**Calculated minimum direct gaps of crystals that contain oxygen**

The table lists the minimum direct gaps of 9 crystals that contain oxygen, as calculated with HSE06@PBE in GPAW. The crystal structures had been relaxed with LDA before these calculations. Mean atomic masses are taken from the formulas and are not results of the calculations.

```
crystal,structure,minimum direct gap (eV),mean atomic mass (u)
Si2SnO6,C222,5.28,30
Ba4Zr3PbO12,Im-3m,4.33,61
TaAlSn2O6,P4/mmm,2.22,54
HfO2,P4_2/nmc,6.63,70
Zr2GeO6,Immm,2.63,39
TaSn2BiO6,I4/m,2.69,72
HfSiO4,I4_1md,5.36,45
CaSnO3,R3m,4.58,41
NaLaZr2O6,Fm-3m,4.83,44
```

Among the listed crystals, the minimum direct gap is largest for HfO2, at 6.63 eV, and smallest for TaAlSn2O6, at 2.22 eV. Between minimum direct gap and mean atomic mass, no clear connection can be made out for these crystals.